**Electron affinity and minimum direct gap in films with (0001) faces from calculations**

Here, 7 films with (0001) faces are listed with their electron affinity and minimum direct gap. Each value was computed with PBE+D3(BJ) in CP2K 2026.2.

\begin{tabular}{lrrrr}
\hline
crystal & crystal structure & film & electron affinity (eV) & minimum direct gap (eV) \\
\hline
SnO2(0001) & P3\_121 & 10.4 Å & 5.68 & 1.567 \\
Ge3N4(0001) & P6\_3/m & 7.8 Å & 5.35 & 0.660 \\
In2O3(0001) & R-3c & 7.3 Å & 5.26 & 1.486 \\
GeO2(0001) & P3\_221 & 9.5 Å & 4.97 & 3.488 \\
SiO2(0001) & P3\_221 & 9.1 Å & 4.65 & 4.008 \\
Si3N4(0001) & P6\_3/m & 7.3 Å & 4.05 & 2.042 \\
AlGaO3(0001) & R-3 & 8.8 Å & 3.08 & 3.526 \\
\hline
\end{tabular}

The largest electron affinity in the table belongs to SnO2(0001) (5.68 eV). The smallest electron affinity belongs to AlGaO3(0001) (3.08 eV). When the electron affinity is larger, the minimum direct gap is usually smaller. One exception can be seen when SnO2(0001) is compared with Ge3N4(0001). SnO2(0001) has the larger electron affinity, 5.68 eV against 5.35 eV. But its minimum direct gap is larger, 1.567 eV against 0.660 eV.